# Films with (10-10) faces compared by mean nearest-neighbour distance and surface energy

The table below lists the mean nearest-neighbour distance and surface energy of 10 films with (10-10) faces, calculated with PET-MAD-S 1.6 in UPET.

| crystal | crystal structure | film | mean nearest-neighbour distance (Å) | surface energy (J/m²) |
|---|---|---|---|---|
| WN(10-10) | wurtzite | 5.0 Å | 1.9031 | 0.66 |
| TiNbC2(10-10) | R-3m | 3.6 Å | 2.0514 | 3.08 |
| Ta2NbN3(10-10) | P-62m | 13.5 Å | 2.0575 | 3.25 |
| TaNb2N3(10-10) | R32 | 7.3 Å | 2.1372 | 3.37 |
| CuCl(10-10) | wurtzite | 13.2 Å | 2.2599 | -0.04 |
| ZnSe(10-10) | wurtzite | 13.8 Å | 2.4113 | 0.39 |
| AlAg(10-10) | R-3m | 5.9 Å | 2.6947 | 1.01 |
| AuPt(10-10) | R-3m | 6.5 Å | 2.7339 | 1.40 |
| PtPb(10-10) | NiAs type | 15.2 Å | 2.7864 | 0.71 |
| Ag(10-10) | hcp | 14.9 Å | 2.8698 | 0.95 |

Of the crystals in the table, TaNb2N3(10-10) has the highest surface energy, 3.37 J/m², and CuCl(10-10) the lowest, -0.04 J/m². For these crystals, knowing the mean nearest-neighbour distance tells us little about the surface energy, since the two are not clearly related here. Averaging over the 3 crystals that contain niobium, we obtain a surface energy of 3.23 J/m², whereas the rest of the table gives 0.73 J/m².